**Calculated defect formation energy and maximum gap near the Fermi level of antimony vacancies**

Calculated defect formation energy and maximum gap near the Fermi level for 10 antimony vacancies. Method: PBEsol. Code: GPAW.

```
crystal	crystal structure	defect	defect formation energy (eV)	max. gap near the Fermi level (eV)
Na3SbO3	I-43m	Sb vacancy, cell of 27 atoms	8.146	2.26
Sb2Se3	–	Sb vacancy (6-fold site), sheet, cell of 29 atoms	2.529	0.89
AlSb	zinc blende	Sb vacancy, cell of 31 atoms	3.716	0.44
NaSbO2	C2/c	Sb vacancy, cell of 31 atoms	2.276	2.02
GeSb2Te4	–	Sb vacancy (site 1 of 2), sheet, cell of 27 atoms	0.896	0.46
CdSb2O6	P-31m	Sb vacancy, cell of 26 atoms	12.912	0.68
AgSbS2	C2/c	Sb vacancy, cell of 31 atoms	1.878	0.78
BiSb3Te5Se	–	Sb vacancy (site 3 of 3), sheet, cell of 19 atoms	1.536	0.41
NaSbTe2	R-3m	Sb vacancy, cell of 27 atoms	2.483	1.06
Al2SbAs	P-4m2	Sb vacancy, cell of 31 atoms	2.779	0.36
```

The Sb vacancy in CdSb2O6 has the highest defect formation energy in the table, 12.912 eV. The Sb vacancy in GeSb2Te4 has the lowest, 0.896 eV. No clear link between maximum gap near the Fermi level and defect formation energy in this table. The defects are neutral. Their energies are for atoms exchanged with the pure elements.